### Density of states near the Fermi level and change in volume per atom in point defects in crystals that contain nitrogen

The table below lists the density of states near the Fermi level and change in volume per atom of 15 point defects in crystals that contain nitrogen. I calculated all values with r2SCAN in the unnamed code.

```
crystal,crystal structure,defect,DOS within 0.4 eV of the Fermi level (states/eV per atom),change in volume (%)
ZrN,Immm,"6.25% Hf, +3% biaxial strain in the (110) plane",0.315,-0.114
HfNbCN,R3m,"Ta-doped, cell of 28 atoms",0.296,-0.066
Zr2Hf3N5,R-3m,20% O,0.323,0.056
NbMoN2,Pmm2,6.25% C,0.354,0.205
MoN,P6_3mc,12.5% O,0.333,0.277
VRuN,I-4m2,"O-doped, cell of 30 atoms",0.732,0.305
Nb4WCN4,P3m1,"F-doped, cell of 40 atoms",0.195,0.328
Ta3Mo3N4,P4mm,25% O,0.309,0.353
Nb4N5,I4/m,"C-doped, cell of 36 atoms",0.216,0.409
ZrHfN2,C2/m,6.25% C,0.298,0.533
HfN,rock salt,6.25% Cd,0.277,0.966
Ti3CN2,C2/m,"F-doped, cell of 36 atoms",0.346,1.270
Zr2CN,R-3m,"Se-doped, cell of 28 atoms",0.258,4.544
LaNiBN,P4/nmm,25% S,0.407,6.473
Ti2CN,Pmmn,12.5% Pb,0.350,7.862
```

O-doped VRuN has the highest density of states near the Fermi level here (0.732 states/eV per atom), while F-doped Nb4WCN4 sits at the other end with 0.195 states/eV per atom. In this table I find no clear connection between the density of states near the Fermi level and the change in volume per atom. I find F-doped Ti3CN2 and Ti2CN with 12.5% Pb close in density of states near the Fermi level (0.346 states/eV per atom and 0.350 states/eV per atom) but well apart in change in volume per atom (1.270 % and 7.862 %).